Here are 7 point defects in crystals that contain carbon, each with its gap between filled and empty levels and maximum atomic spin moment as calculated by PBEsol. The calculations were run in the unnamed code.

| crystal | crystal structure | defect | gap between filled and empty levels (eV) | max. spin moment of an atom (μB) |
|---|---|---|---|---|
| CuCSN | R3m | Al-doped, cell of 52 atoms | 0.1 | 0.39 |
| Si4SnC5 | Cm | Si vacancy (site 1 of 4), cell of 29 atoms | 0.0 | 0.33 |
| Al4CO4 | Cmc2_1 | 12.5% Pb | 0.3 | 0.33 |
| SiC | wurtzite | Si vacancy, cell of 47 atoms | 0.0 | 0.25 |
| MgCN2 | R-3m | close pair of Ge dopants, cell of 64 atoms | 0.6 | 0.20 |
| CuBC4N4 | P-43m | Pb-doped, cell of 40 atoms | 0.5 | 0.16 |
| C | P6_3/mmc | H interstitial, cell of 73 atoms | 0.9 | 0.13 |

There is a general tendency in the table for a larger gap between filled and empty levels to go along with a smaller maximum atomic spin moment. One exception is Al-doped CuCSN. Its gap between filled and empty levels of 0.1 eV is larger than the 0.0 eV of the Si vacancy in Si4SnC5, but its maximum atomic spin moment, at 0.39 μB, is larger than that of the Si vacancy in Si4SnC5, at 0.33 μB.